**Computed Fermi velocity and density of states near the Fermi level of crystals of space group R3m**

The table lists 11 crystals of space group R3m with their Fermi velocity and density of states near the Fermi level. All values were calculated with LDA in FLEUR. A prior relaxation with PBE provided the structures for these calculations.

```
crystal	mean Fermi velocity (×10⁵ m/s)	DOS within 0.2 eV of the Fermi level (states/eV per atom)
LuScBiSb	6.59	0.18
CaTiPN	5.01	0.26
ZrMoCN	4.85	0.39
SnPbBiP	6.97	0.42
TiTaSiC	4.32	0.59
LiMoN2	2.97	0.63
TaNbSiC	4.96	0.67
TiWC	2.62	0.71
VGe2B	2.01	0.90
VNiF	2.50	1.00
Fe2CoPt	2.59	1.10
```

The largest value of the density of states near the Fermi level is 1.10 states/eV per atom, for Fe2CoPt. The smallest is 0.18 states/eV per atom, for LuScBiSb. Crystals with a higher Fermi velocity mostly have a lower density of states near the Fermi level. This is a tendency, and exceptions occur. Against the trend, the density of states near the Fermi level of SnPbBiP is higher than that of CaTiPN, at 0.42 states/eV per atom against 0.26 states/eV per atom. This holds although the Fermi velocity of SnPbBiP is higher, at 6.97 ×10⁵ m/s against 5.01 ×10⁵ m/s. A mean density of states near the Fermi level of 0.43 states/eV per atom holds for the 3 crystals that contain nitrogen. The remaining crystals give a mean of 0.70 states/eV per atom. CaTiPN and TaNbSiC agree closely in Fermi velocity, with 5.01 ×10⁵ m/s and 4.96 ×10⁵ m/s. They differ clearly in density of states near the Fermi level, with 0.26 states/eV per atom and 0.67 states/eV per atom.